The table brings together 14 crystals that contain zirconium and their Poisson's ratio and density, every figure the result of a calculation with PET-MAD-S 1.6+D3(BJ), run in UPET 0.3.1.

| crystal | Poisson's ratio | density (g/cm³) |
|---|---|---|
| ZrHfMo4O16 (C2/m) | 0.15 | 4.7 |
| ZrHfI8 (P2) | 0.22 | 5.3 |
| ZrPI (P3m1) | 0.23 | 5.0 |
| ZrHfTi2S8 (P3m1) | 0.23 | 4.1 |
| ZrTiS6 (Pm) | 0.23 | 3.5 |
| ZrSi3O8 (P2/m) | 0.23 | 4.7 |
| ZrHfSe4 (P-3m1) | 0.23 | 6.4 |
| Zr4SeS7 (P3m1) | 0.23 | 4.0 |
| ZrHf2Se4S2 (Cm) | 0.24 | 6.3 |
| ZrSe2 (CdI2 type) | 0.24 | 5.4 |
| ZrHfBr8 (P2) | 0.24 | 4.7 |
| ZrSnS4 (P2/m) | 0.25 | 4.1 |
| ZrSn3S8 (P-3m1) | 0.25 | 4.2 |
| ZrSn3Se3S5 (P1) | 0.26 | 4.8 |

Knowing the Poisson's ratio of a crystal in this table tells one little about its density. Averaged over the 5 crystals that contain selenium, the density is 5.4 g/cm³. For the others, it is 4.5 g/cm³. ZrHfSe4 has the highest density in the table, 6.4 g/cm³, and ZrTiS6 the lowest density, 3.5 g/cm³.